The following table contains calculated net spin moment per atom and density of states near the Fermi level for 8 films with (100) faces. All calculations used PBE and were run in SIESTA. Structural relaxation had been carried out with PBEsol before the present calculations.

```
crystal         crystal structure    film  net moment per atom (μB)  DOS within 0.2 eV of the Fermi level (states/eV per atom)
CsCuBrCl2(100)               Cmcm   7.2 Å                       0.2                                                       0.62
Ni6Pt(100)                   C2/m  15.0 Å                       0.6                                                       1.63
FeCoB2(100)                Pmn2_1   9.0 Å                       0.3                                                       0.58
TiVO4(100)                   Cmmm  12.9 Å                       0.2                                                       0.28
FeCo2Ni2(100)                C2/m   7.1 Å                       1.5                                                       1.16
Co3Pd(100)                   Imm2   6.4 Å                       1.5                                                       1.21
FeMoSi2(100)                 P2_1  13.9 Å                       0.3                                                       0.79
CoNiPt(100)                P4/nmm   6.6 Å                       1.0                                                       1.33
```

There is a broad tendency for the net spin moment per atom to increase with the density of states near the Fermi level: entries with a higher density of states near the Fermi level mostly show a larger net spin moment per atom. Ni6Pt(100) and FeCo2Ni2(100) provide a counterexample. The density of states near the Fermi level of Ni6Pt(100) is higher (1.63 states/eV per atom against 1.16 states/eV per atom), but the net spin moment per atom of Ni6Pt(100) is smaller (0.6 μB against 1.5 μB). Ni6Pt(100) shows the highest density of states near the Fermi level of all entries, 1.63 states/eV per atom. At the other end of the range lies TiVO4(100), with 0.28 states/eV per atom.